The band gaps shown here for 10 crystals of space group P-3m1 that contain sulfur were obtained by calculation, with LDA as the method and GPAW 26.7.0 as the program. Before these calculations, the structures had been relaxed with a different method, r2SCAN+D3(BJ). The mean atomic mass is not a calculated result. It follows directly from the formula.

| crystal | band gap (eV) | mean atomic mass (u) |
|---|---|---|
| Pt3SnS8 | 0.733 | 80.04 |
| WMoS4 | 0.818 | 68.01 |
| Zr3SiS8 | 0.000 | 46.52 |
| HfTiS4 | 0.249 | 59.10 |
| MoSeS | 0.561 | 68.99 |
| NbMoS4 | 0.000 | 52.85 |
| SnSeS | 0.496 | 76.58 |
| TaWS4 | 0.000 | 82.17 |
| PtSn3S8 | 1.296 | 67.31 |
| Zr2HfS6 | 0.753 | 61.48 |

Among the crystals, 3 contain tin. Their mean band gap is 0.842 eV, whereas that of the others is 0.340 eV. The mean atomic mass and the band gap do not appear to be connected in any evident way here.